Crystals of space group Ia-3 that contain oxygen compared by lattice parameter a and density

The table lists the lattice parameter a and density of 7 crystals of space group Ia-3 that contain oxygen, calculated with PET-MAD-S 1.6 in UPET. The mean atomic mass is not a calculated result. It follows from the chemical formula.

```
crystal    a (Å)  mean atomic mass (u)  density (g/cm³)
Lu2O3    10.3352                    80             9.58
In2O3    10.1556                    56             7.04
Ga2O3     9.2671                    37             6.26
La2O3    11.3342                    65             5.95
Y2O3     10.6173                    45             5.01
Sc2O3     9.8309                    28             3.86
Al2O3     8.8906                    20             3.85
```

The lattice parameter a ranges from 8.8906 Å for Al2O3 to 11.3342 Å for La2O3. A higher mean atomic mass tends to come with a larger lattice parameter a. Lu2O3 and La2O3 go against this. Lu2O3 has the higher mean atomic mass (80 u against 65 u), yet its lattice parameter a, 10.3352 Å, is smaller than that of La2O3, 11.3342 Å.